## Table of defect formation energy and outward shift of the neighbours for point defects in crystals that contain calcium

Calculated values of defect formation energy and outward shift of the neighbours are given below for 10 point defects in crystals that contain calcium. All calculations were performed with PET-OMat-S in UPET.

```
crystal     crystal structure                                                                  defect  defect formation energy (eV)  mean outward shift of neighbours (Å)
CaMgH4                 P2_1/m                                     Ca-on-Mg antisite, cell of 24 atoms                          -1.0                                  0.18
Ca2AsCl                  P3m1  Cl vacancy, +1.5% biaxial strain in the (0001) plane, cell of 35 atoms                           4.5                                  0.12
Ca4Al6SO12              I-43m                                            Al vacancy, cell of 45 atoms                          12.4                                  0.09
CaFe2AsP                 I4mm                                      As-on-P antisite, cell of 25 atoms                           0.9                                  0.05
SrCaCu2P2               P-3m1                                            Cu vacancy, cell of 23 atoms                           0.7                                  0.05
CaF2                 fluorite                                             F vacancy, cell of 23 atoms                           0.9                                  0.02
CaGe2                    R-3m                                            Ca vacancy, cell of 23 atoms                           2.4                                 -0.01
CaGa2                P6_3/mmc                                            Ga vacancy, cell of 23 atoms                           1.6                                 -0.04
Ca3La3Pb2                R-3m                                            La vacancy, cell of 31 atoms                           0.9                                 -0.14
CaRu2Ge2               I4/mmm                                            Ge vacancy, cell of 24 atoms                           3.8                                 -0.22
```

No clear relation between the defect formation energy and the outward shift of the neighbours is seen in this table. The Al vacancy in Ca4Al6SO12 shows the highest defect formation energy of the table and the Ca-on-Mg antisite in CaMgH4 the lowest. Neutral defects are assumed throughout, with energies for atoms exchanged with the pure elements.